Crystals that contain oxygen: computed linear thermal expansion coefficient at 300 K, elastic constant C11 and longitudinal speed of sound

For 15 crystals that contain oxygen, the linear thermal expansion coefficient at 300 K, elastic constant C11 and longitudinal speed of sound were calculated with PET-OMAD-S using UPET 0.3.1, and the results are collected in the following table.

```
crystal    structure  linear thermal expansion at 300 K (×10⁻⁶/K)  C11 (GPa)  longitudinal speed of sound (km/s)
Rb3VO8         I-42m                                        35.42       75.5                                 3.7
ZnCdO2           R3m                                         3.45      148.7                                 4.9
HfSO           P2_13                                         6.40      213.5                                 5.1
InCuO2      P6_3/mmc                                         2.36      176.2                                 5.2
SrSb2O6        P-31m                                         5.46      217.4                                 5.3
BAsO4            I-4                                         6.06      118.1                                 5.6
CdTiO3           R-3                                         8.31      281.0                                 6.2
YVO4        I4_1/amd                                         4.08      238.7                                 6.8
Ba2ZrTiO6      Fm-3m                                        10.24      296.8                                 6.8
Sc3AlO         Pm-3m                                        12.09      183.4                                 7.2
NbO            Pm-3m                                         5.58      474.5                                 7.3
AlCuO2      P6_3/mmc                                         6.64      293.5                                 7.4
CaO        rock salt                                        12.03      217.8                                 7.8
ScPO4       I4_1/amd                                         5.09      274.5                                 8.5
AlBO3           R-3c                                         6.28      493.2                                10.3
```

As far as this table shows, the linear thermal expansion coefficient at 300 K cannot be told from the longitudinal speed of sound.